## Effective electron mass and band gap for a set of crystals that contain oxygen

Calculations with PBEsol+U, carried out in Quantum ESPRESSO 7.5, provide the effective electron mass and band gap of the 15 crystals that contain oxygen listed in the table below. The calculations were performed on crystal structures that had first been relaxed with PBEsol. The mean atomic mass requires no calculation. It is obtained from the formula of each crystal.

| crystal | electron mass (mₑ) | band gap (eV) | mean atomic mass (u) |
|---|---|---|---|
| TiC2O6 (C222) | 2.120 | 2.847 | 19 |
| TiSiO4 (F-43m) | 3.870 | 4.316 | 23 |
| MgTiO3 (R3m) | 0.425 | 2.231 | 24 |
| Mg4SiSnO8 (F-43m) | 0.331 | 3.142 | 27 |
| Na3Co3GeO8 (P2/m) | 1.036 | 2.379 | 30 |
| Mg2TiSnO6 (R3) | 0.646 | 3.329 | 31 |
| Mg4SiPbO8 (F-43m) | 0.243 | 1.717 | 33 |
| MgZn2CdO4 (Ima2) | 0.202 | 1.009 | 41 |
| BaSrTi2O6 (R3m) | 0.827 | 2.377 | 42 |
| BaTiO3 (Amm2) | 0.831 | 2.460 | 47 |
| Ba2VGaO6 (Fm-3m) | 1.630 | 1.569 | 49 |
| K2CuAuO4 (Amm2) | 1.371 | 0.752 | 50 |
| Sr2ZrHfO6 (P4/mbm) | 0.679 | 3.897 | 54 |
| Rb2CuAuO4 (Amm2) | 1.534 | 0.842 | 62 |
| CuPb2BrO2 (R-3m) | 0.560 | 1.887 | 98 |

Among these crystals, the effective electron mass is largest for TiSiO4 (3.870 mₑ) and smallest for MgZn2CdO4 (0.202 mₑ). Within this table, the effective electron mass and the band gap show no clear relation to each other. Among the 5 crystals that contain magnesium, the effective electron mass averages 0.369 mₑ, whereas the remaining crystals average 1.446 mₑ.